The table lists the mean nearest-neighbour distance, density and minimum optical phonon frequency of 15 crystals that contain vanadium, as calculated with GFN1-xTB in tblite. The mean atomic mass is included for reference and follows from the formula rather than from the calculations.

```
crystal   structure  mean nearest-neighbour distance (Å)  density (g/cm³)  min. optical phonon at Γ (cm⁻¹)  mean atomic mass (u)
ZrV4N5       I4/mmm                                1.929              6.9                             −108                  36.5
V4CN3          Pmmm                                2.028              6.4                               75                  32.2
V4CN3         Pm-3m                                2.035              6.3                              124                  32.2
ZrV3C4        Pm-3m                                2.127              6.3                              144                  36.5
V2CN         P4/mmm                                2.039              6.2                              158                  32.0
Ti3V2CN4       R-3m                                2.005              6.2                              104                  31.4
V2N          rutile                                1.893              6.1                             −139                  38.6
V4C3O          Cmmm                                2.055              6.1                              153                  32.0
TiVCN        P4/mmm                                1.989              5.9                              235                  31.2
V4C3           Cmmm                                2.042              5.9                              150                  34.3
V2C       CdI2 type                                2.060              5.9                              148                  38.0
V2C           Fd-3m                                2.053              5.8                              135                  38.0
VWMo2S8        Pmm2                                2.395              5.6                               18                  56.9
Ti2VC3         Immm                                2.077              5.5                              229                  30.5
Ti3VC4       I4/mmm                                2.089              5.4                              248                  30.3
```

Of all entries, Ti3VC4 has the highest minimum optical phonon frequency, at 248 cm⁻¹, while V2N has the lowest, at −139 cm⁻¹. Crystals with a higher minimum optical phonon frequency tend to have a lower mean atomic mass. One exception is given by V4C3, whose minimum optical phonon frequency (150 cm⁻¹) is higher than that of Ti3V2CN4 (104 cm⁻¹) while its mean atomic mass (34.3 u) is higher than that of Ti3V2CN4 (31.4 u). A mean minimum optical phonon frequency of 159 cm⁻¹ is found for the 12 crystals that contain carbon, compared with −76 cm⁻¹ for the rest. The phonon frequencies are tabulated with imaginary frequencies given a negative sign. An imaginary frequency signals that the structure, as set up, is not stable.